Below are the calculated gap between filled and empty levels and maximum atomic spin moment of 14 point defects in crystals that contain oxygen. All values come from HSE06@PBE calculations in GPAW. Structural relaxation was done separately, with PBEsol, before these calculations.

\begin{tabular}{lrrrr}
\hline
crystal & crystal structure & defect & gap between filled and empty levels (eV) & max. spin moment of an atom (μB) \\
\hline
MgSiO3 & C2/c & 4.17\% N & 3.131 & 0.284 \\
NaHO & P2\_1/m & 12.5\% F, +0.75\% biaxial strain in the (010) plane & 2.669 & 0.172 \\
GeSn3O8 & Pmmm & N-doped, cell of 24 atoms & 2.420 & 0.299 \\
NaRhO2 & R-3m & 25\% Mg, −3\% biaxial strain in the (0001) plane & 2.280 & 0.759 \\
MoO3 & – & 25\% Ta, sheet & 1.895 & 0.388 \\
YNbO4 & C2/c & 12.5\% N & 1.841 & 0.250 \\
Ga2O3 & C2/m & 16.7\% N & 1.835 & 0.296 \\
Al2SiO5 & P-1 & Si vacancy (site 1 of 2), cell of 31 atoms & 1.694 & 0.524 \\
Al2O3 & R-3c & 16.7\% P & 1.642 & 0.296 \\
La3YO6 & Cm & 8.33\% N & 1.593 & 0.238 \\
SnC3O8 & C2 & Al-doped, cell of 24 atoms & 1.309 & 0.241 \\
LiAlO2 & R-3m & Pb-doped, −0.75\% biaxial strain in the (0001) plane, cell of 28 atoms & 1.090 & 0.257 \\
LaOF & P4/nmm & La interstitial, cell of 25 atoms & 0.976 & 0.272 \\
AlGa2InO6 & Cm & Ga vacancy (site 1 of 2), cell of 29 atoms & 0.719 & 0.352 \\
\hline
\end{tabular}

Among these crystals, the maximum atomic spin moment is largest for NaRhO2 with 25% Mg, at 0.759 μB, and smallest for NaHO with 12.5% F, at 0.172 μB. The gap between filled and empty levels does not follow the maximum atomic spin moment in any clear way here.